### Formation energy and band gap of selected crystals of space group Pnma

For 16 crystals of space group Pnma I calculated formation energy and band gap with PBEsol. The runs were done in VASP 6.6.1, and the results are in the table. The average atomic mass column is taken from the chemical formula, not computed.

```
crystal   formation energy (eV/atom)  band gap (eV)  mean atomic mass (u)
Ba2CdTe3                      −1.328          1.370                 128.3
LiScO2                        −3.025          4.243                  21.0
Pd3B                          −0.294          0.000                  82.5
CuBiO2                        −0.769          0.550                  76.1
AuAsS                          0.048          0.000                 101.3
CoWB                          −0.506          0.000                  84.5
YCrO3                         −2.908          0.963                  37.8
Lu3NbO7                       −3.384          2.841                  66.3
Pd2Ge                         −0.556          0.000                  95.2
InBiO3                        −1.462          2.440                  74.4
K2PO3F                        −2.476          4.574                  25.2
HfIn                          −0.048          0.000                 146.7
SrSi2                         −0.360          0.458                  47.9
Ca3Au                         −0.468          0.000                  79.3
RbTlTe                        −0.613          1.139                 139.1
EuH2                          −0.661          0.160                  51.3
```

Mean band gap: 2.602 eV for the 6 crystals that contain oxygen, 0.313 eV for the remaining ones. There is an inverse tendency between formation energy and band gap. Where the formation energy is higher, the band gap is mostly smaller. Compare SrSi2 with Pd2Ge: formation energy −0.360 eV/atom against −0.556 eV/atom, so SrSi2 has the higher formation energy. Its band gap, 0.458 eV, is still larger than the 0.000 eV of Pd2Ge.